Calculations with VASP 6.6.1 at the PBEsol level yielded the density, minimum direct gap and mean nearest-neighbour distance reported below for 15 crystals that contain oxygen.

| crystal | density (g/cm³) | minimum direct gap (eV) | mean nearest-neighbour distance (Å) |
|---|---|---|---|
| Li2CO3 (C2/m) | 2.31 | 4.63 | 1.545 |
| Na2IBrO6 (Cm) | 2.76 | 3.98 | 1.845 |
| Sc3InO6 (R3) | 4.83 | 3.97 | 2.067 |
| SrHfO3 (P6_3/mmc) | 7.31 | 3.66 | 2.160 |
| LaTaO4 (P2_1/c) | 7.91 | 3.54 | 2.030 |
| Ca2ScNbO6 (I4/m) | 4.27 | 3.21 | 2.074 |
| VBe2BO6 (R3) | 3.35 | 3.03 | 1.509 |
| ScTaO4 (I-4m2) | 6.12 | 2.96 | 1.991 |
| NbAsO4 (P-1) | 4.81 | 2.31 | 1.832 |
| Mg3Pb5O8 (Imm2) | 6.85 | 2.20 | 2.098 |
| LiAlO2 (P3m1) | 2.75 | 2.03 | 1.773 |
| Lu2GaInO6 (P-3m1) | 7.80 | 1.12 | 2.139 |
| ZrHfSeO3 (Pmm2) | 7.05 | 0.97 | 2.115 |
| HfSnSO2 (P4/mmm) | 7.12 | 0.62 | 2.303 |
| Zn5CdO6 (R3) | 5.93 | 0.40 | 1.988 |

- The density and the mean nearest-neighbour distance tend to increase together, so that crystals whose density is higher mostly show a larger mean nearest-neighbour distance.
- Not all pairs follow the trend. For LaTaO4, the density is higher than for ZrHfSeO3 (7.91 g/cm³ against 7.05 g/cm³), while the mean nearest-neighbour distance of LaTaO4 (2.030 Å) is smaller than that of ZrHfSeO3 (2.115 Å).
- The 3 crystals that contain hafnium have a mean density of 7.16 g/cm³, while the remaining ones average 4.97 g/cm³.
- The density ranges from 2.31 g/cm³ for Li2CO3 to 7.91 g/cm³ for LaTaO4.